Point defects in crystals that contain copper and their change in volume per atom, substitution energy, distance to the site's neighbours and density of states near the Fermi level

The table below lists the change in volume per atom, substitution energy, distance to the site's neighbours and density of states near the Fermi level of 10 point defects in crystals that contain copper. All values were calculated with HSE06 in the unnamed plane-wave code.

\begin{tabular}{lrrrrrr}
\hline
crystal & crystal structure & defect & change in volume (\%) & substitution energy (eV) & mean distance to neighbours (Å) & DOS within 0.4 eV of the Fermi level (states/eV per atom) \\
\hline
Cu2GeSe3 & Imm2 & Bi-doped, cell of 30 atoms & 2.06 & 2.123 & 2.6282 & 0.1 \\
CuSn & NiAs type & Ga-doped, cell of 32 atoms & -1.28 & 0.061 & 2.6432 & 0.2 \\
Cu3AsSe4 & I-42m & Cl-doped, cell of 32 atoms & 0.33 & -0.284 & 2.5532 & 0.2 \\
Cu3SbS4 & I-42m & Ti-doped, cell of 32 atoms & -1.49 & -2.846 & 2.2840 & 0.3 \\
CuAsS & Pnma & Cl-doped, cell of 24 atoms & 1.70 & 0.711 & 2.5465 & 0.1 \\
AlCuPt2 & P4/mmm & Zn-doped, cell of 32 atoms & 0.14 & 1.231 & 2.7163 & 0.2 \\
MgCu2O3 & Pmmn & As-doped, cell of 48 atoms & 4.06 & 4.717 & 2.3646 & 0.2 \\
Cu2GeS3 & Imm2 & Bi-doped, cell of 30 atoms & 3.25 & 1.129 & 2.6503 & 0.2 \\
BaCu4As2 & R-3m & S-doped, cell of 28 atoms & -0.66 & -0.153 & 2.6939 & 0.2 \\
ScInCu & P6\_3/mmc & Hf-doped, cell of 36 atoms & -0.23 & 0.783 & 3.0554 & 0.5 \\
\hline
\end{tabular}

Of the crystals in the table, Hf-doped ScInCu had the largest distance to the site's neighbours, at 3.0554 Å, and Ti-doped Cu3SbS4 the smallest, at 2.2840 Å. For these crystals, the distance to the site's neighbours was not a useful guide to the density of states near the Fermi level, as the two showed no clear relation. The defects carried no charge, and their energies were referenced to the pure elements as the source and sink of atoms.